Computed change in volume per atom and distance to the site's neighbours for a set of point defects in crystals that contain silicon

This table contains 6 point defects in crystals that contain silicon. For each, the change in volume per atom and distance to the site's neighbours were calculated with PET-OMAD-S in UPET 0.3.1.

| crystal | crystal structure | defect | change in volume (%) | mean distance to neighbours (Å) |
|---|---|---|---|---|
| Si4Ge9Sn3 | P3m1 | 25% B | -4.996 | 2.2912 |
| CoPtSi4 | R-3m | 14.3% Ga | 0.625 | 2.5262 |
| SiGe | Cm | Al-doped, cell of 24 atoms | 1.191 | 2.4243 |
| TaSi3C4 | P3m1 | N-doped, cell of 32 atoms | -0.803 | 1.9335 |
| Ti3MoSi4 | Pm | 25% Sn | 9.328 | 2.7128 |
| WMoSi3Ge | P4mm | 16.7% In, +0.75% biaxial strain in the (001) plane | 3.059 | 2.7206 |

As a tendency, the crystals with the larger changes in volume per atom also have the larger distances to the site's neighbours. Al-doped SiGe and CoPtSi4 with 14.3% Ga depart from this tendency. The change in volume per atom of Al-doped SiGe is larger (1.191 % against 0.625 %), but its distance to the site's neighbours is smaller (2.4243 Å against 2.5262 Å). The distance to the site's neighbours ranges from 1.9335 Å for N-doped TaSi3C4 to 2.7206 Å for WMoSi3Ge with 16.7% In.